### Minimum direct gap and electronic permittivity of crystals that contain oxygen

The table lists the minimum direct gap and electronic permittivity of 7 crystals that contain oxygen, calculated with PBEsol in the unnamed code. The structures were not relaxed with the method used here but were obtained earlier with PBE.

```
crystal	minimum direct gap (eV)	electronic relative permittivity
Ba3Nb2ZnO9 (P-3m1)	3.07	5.2
Ba3MgNb2O9 (P-3m1)	2.98	4.9
Ba3CaNb2O9 (P-3m1)	2.91	4.8
PbSb2O6 (P-31m)	2.33	4.6
ZrSiO4 (I4_1/amd)	4.77	4.2
CaSb2O6 (P-31m)	2.97	3.7
SrSb2O6 (P-31m)	3.04	3.6
```

No crystal in the table exceeds the minimum direct gap of ZrSiO4, which is 4.77 eV, and none falls below that of PbSb2O6, which is 2.33 eV. In this set of crystals, electronic permittivity and minimum direct gap appear to be unrelated. Among the 3 crystals that contain antimony, the minimum direct gap averages 2.78 eV, and among the others it averages 3.43 eV.